# Crystals that contain nickel: density of states near the Fermi level and Fermi velocity

For this exercise we computed the density of states near the Fermi level and Fermi velocity of 15 crystals that contain nickel with WC, using FLEUR MaX-R8.1, and collected the results in the following table. The crystal structures used here had been relaxed beforehand with r2SCAN. The column with the mean atomic mass is derived from the formula and does not come from the calculations.

| crystal | mean atomic mass (u) | DOS within 0.2 eV of the Fermi level (states/eV per atom) | mean Fermi velocity (×10⁵ m/s) |
|---|---|---|---|
| NiRh2 (Immm) | 88 | 1.7 | 2.7 |
| NiRu2 (CdI2 type) | 87 | 1.4 | 3.6 |
| CrNiPdPt (P2/m) | 103 | 1.4 | 2.7 |
| NiRu (R-3m) | 80 | 1.4 | 3.6 |
| NiAu (R-3m) | 128 | 1.3 | 2.9 |
| CoNi (NiAs type) | 59 | 1.0 | 3.2 |
| Co2Ni (CdI2 type) | 59 | 1.0 | 3.3 |
| Ti2NiW (P4/mmm) | 85 | 0.9 | 3.3 |
| VNi2 (Immm) | 56 | 0.9 | 3.5 |
| Ni3Sn (Fm-3m) | 74 | 0.7 | 4.7 |
| NiTe (NiAs type) | 93 | 0.6 | 4.8 |
| MgNiSb (half-Heusler) | 68 | 0.5 | 6.8 |
| Al2Ni (antifluorite) | 38 | 0.4 | 8.9 |
| NbNi3 (I4/mmm) | 67 | 0.4 | 4.0 |
| InNiSb (half-Heusler) | 98 | 0.4 | 7.4 |

If you plot the Fermi velocity against the density of states near the Fermi level, most points follow a falling trend, so a higher density of states near the Fermi level usually means a lower Fermi velocity. Not every pair follows the trend. Compare NiRu2 and CoNi: the density of states near the Fermi level is 1.4 states/eV per atom for NiRu2 and 1.0 states/eV per atom for CoNi, while the Fermi velocity is 3.6 ×10⁵ m/s and 3.2 ×10⁵ m/s, so here the Fermi velocity is higher for the crystal whose density of states near the Fermi level is higher.